### Data on ionisation energy, surface energy and minimum direct gap for films that contain phosphorus

Calculations with PBE in Quantum ESPRESSO supplied the ionisation energy, surface energy and minimum direct gap shown here for 17 films that contain phosphorus.

```
crystal	crystal structure	film	ionisation energy (eV)	surface energy (J/m²)	minimum direct gap (eV)
Pb2PF(11-20)	R-3m	8.3 Å	4.001	0.3	0.423
BaMg2P2(11-20)	P-3m1	8.8 Å	4.057	0.7	1.515
Li2ZnCdP2(11-20)	R3m	8.4 Å	4.209	0.5	1.081
YInP2(11-20)	R-3m	4.0 Å	4.787	0.6	1.121
GaIn4As3P2(100)	Imm2	6.4 Å	4.971	0.6	0.817
Ga2SbAsP2(100)	Imm2	5.9 Å	5.110	0.6	0.314
Ga3AsPN(11-20)	P3m1	5.6 Å	5.193	0.5	0.931
In5AsP4(100)	Imm2	4.2 Å	5.330	0.4	1.753
Ga3In2P5(100)	Imm2	8.0 Å	5.335	0.6	1.433
Al3GaAs3P(010)	Cm	8.0 Å	5.347	0.7	1.508
AlInP2(11-20)	R3m	16.2 Å	5.365	0.7	1.509
Ga2InAsP2(100)	Imm2	4.0 Å	5.375	0.5	1.845
Al2GaInP4(010)	Cm	9.9 Å	5.500	0.8	1.391
GaAlP2(11-20)	R3m	7.8 Å	5.587	0.8	1.737
Al2Ga2AsP3(11-20)	R3m	3.9 Å	5.718	0.6	2.099
AlP(110)	zinc blende	3.9 Å	6.052	0.7	2.432
ZnP2O6(001)	C2/c	7.1 Å	6.818	1.0	1.957
```

ZnP2O6(001) has the highest ionisation energy in the table, at 6.818 eV, and Pb2PF(11-20) the lowest, at 4.001 eV. In general, a larger minimum direct gap goes with a higher ionisation energy in this table. Consider BaMg2P2(11-20) and Ga3AsPN(11-20). Although the minimum direct gap of BaMg2P2(11-20) is larger (1.515 eV against 0.931 eV), its ionisation energy is lower: 4.057 eV against 5.193 eV. The comparison of In5AsP4(100) with Al2GaInP4(010) runs against the tendency too: minimum direct gap is 1.753 eV for In5AsP4(100) and 1.391 eV for Al2GaInP4(010), so In5AsP4(100) has the larger minimum direct gap, but ionisation energy is 5.330 eV for In5AsP4(100) and 5.500 eV for Al2GaInP4(010), which makes it lower for In5AsP4(100). For BaMg2P2(11-20) and Al3GaAs3P(010), the minimum direct gap hardly differs (1.515 eV against 1.508 eV), while the ionisation energy does (4.057 eV against 5.347 eV).